We calculated formation energy and maximum atomic spin moment for 9 crystals of space group P4/nmm with PBEsol, using VASP. The table gives the results. The mean atomic mass is derived from the formula rather than computed.

<table>
<tr><th>crystal</th><th>formation energy (eV/atom)</th><th>max. spin moment of an atom (μB)</th><th>mean atomic mass (u)</th></tr>
<tr><td>CrWS6</td><td>0.0559</td><td>0.3</td><td>53.52</td></tr>
<tr><td>VAu</td><td>-0.0236</td><td>0.4</td><td>123.96</td></tr>
<tr><td>TiCo</td><td>-0.1670</td><td>1.0</td><td>53.40</td></tr>
<tr><td>CoNiPd4</td><td>0.0109</td><td>2.0</td><td>90.55</td></tr>
<tr><td>MnFeP</td><td>-0.5971</td><td>2.5</td><td>47.25</td></tr>
<tr><td>ZnFe2Co4Si</td><td>-0.2620</td><td>2.7</td><td>55.11</td></tr>
<tr><td>LuCrAsS</td><td>-0.8830</td><td>2.8</td><td>83.49</td></tr>
<tr><td>SrMnPb2</td><td>-0.0331</td><td>3.6</td><td>139.24</td></tr>
<tr><td>SmBiTe</td><td>-1.0362</td><td>5.4</td><td>162.31</td></tr>
</table>

The formation energy is highest for CrWS6, at 0.0559 eV/atom, and lowest for SmBiTe, at -1.0362 eV/atom. Crystals with a higher formation energy mostly have a smaller maximum atomic spin moment. The trend does not hold for SrMnPb2 and MnFeP. With -0.0331 eV/atom against -0.5971 eV/atom, the formation energy of SrMnPb2 is higher, while its maximum atomic spin moment, 3.6 μB against 2.5 μB, is larger.